## Density, mean nearest-neighbour distance and density of states near the Fermi level of crystals of space group R-3m

The table below lists the density, mean nearest-neighbour distance and density of states near the Fermi level of 10 crystals of space group R-3m. All values were calculated with HSE06 in the unnamed code.

| crystal | density (g/cm³) | mean nearest-neighbour distance (Å) | DOS within 0.2 eV of the Fermi level (states/eV per atom) |
|---|---|---|---|
| V2AlC | 4.9 | 2.183 | 0.65 |
| Ti4C3O | 5.1 | 2.098 | 0.28 |
| Ti3N2 | 5.2 | 2.079 | 0.26 |
| Y3N2 | 5.3 | 2.388 | 0.43 |
| MgSn2As2 | 5.7 | 2.774 | 0.24 |
| Ti3Co4Cu | 7.6 | 2.430 | 0.37 |
| ZrHfN2 | 10.5 | 2.258 | 0.28 |
| TaNbC2 | 11.2 | 2.220 | 0.27 |
| Hf3N2 | 13.5 | 2.268 | 0.21 |
| W3N2 | 17.2 | 2.160 | 0.38 |

Knowing the mean nearest-neighbour distance of a crystal here does not say much about its density.